How crystals of space group P-62m that contain indium compare in lattice parameter c, mean nearest-neighbour distance and density

This table gathers 7 crystals of space group P-62m that contain indium and gives the lattice parameter c, mean nearest-neighbour distance and density of each, as PBE predicts them in the unnamed plane-wave code.

```
crystal	c (Å)	mean nearest-neighbour distance (Å)	density (g/cm³)
LaInRh	4.14	2.9429	8.36
LaInPt	4.20	2.9747	10.20
LaInPd	4.23	2.9815	8.12
Mg3ZnIn2	4.76	3.0198	4.53
LaInAu	4.31	3.0378	9.63
CaInAs	4.29	3.0504	4.88
MgIn5	5.40	3.3188	6.25
```

Where the mean nearest-neighbour distance is larger, the lattice parameter c tends to be larger too. Compare CaInAs with Mg3ZnIn2. The mean nearest-neighbour distance is larger for CaInAs, 3.0504 Å against 3.0198 Å, and still the lattice parameter c of CaInAs is smaller: 4.29 Å against 4.76 Å. MgIn5 has the largest lattice parameter c in the table, 5.40 Å, while LaInRh has the smallest, 4.14 Å.